This screening covered 6 crystals that contain sulfur. Their volume per atom, density and minimum direct gap were computed with LDA+U in the unnamed plane-wave code and are collected in the table.

\begin{tabular}{lrrrr}
\hline
crystal & structure & volume per atom (Å³) & density (g/cm³) & minimum direct gap (eV) \\
\hline
Mg2SeS & P3m1 & 23.54 & 2.816 & 2.8 \\
Mg4Se3S & R3m & 24.41 & 3.114 & 2.6 \\
Zn2SeS & P3m1 & 20.27 & 4.951 & 1.6 \\
Zn4Se3S & R3m & 20.95 & 5.255 & 1.4 \\
Cd2SeS & P3m1 & 25.44 & 5.480 & 0.6 \\
Cd4Se3S & R3m & 26.27 & 5.679 & 0.4 \\
\hline
\end{tabular}

In this table the ranking by density is the exact opposite of the ranking by minimum direct gap, for every crystal. Cd4Se3S has the highest density in the set, at 5.679 g/cm³, while the lowest density belongs to Mg2SeS, at 2.816 g/cm³.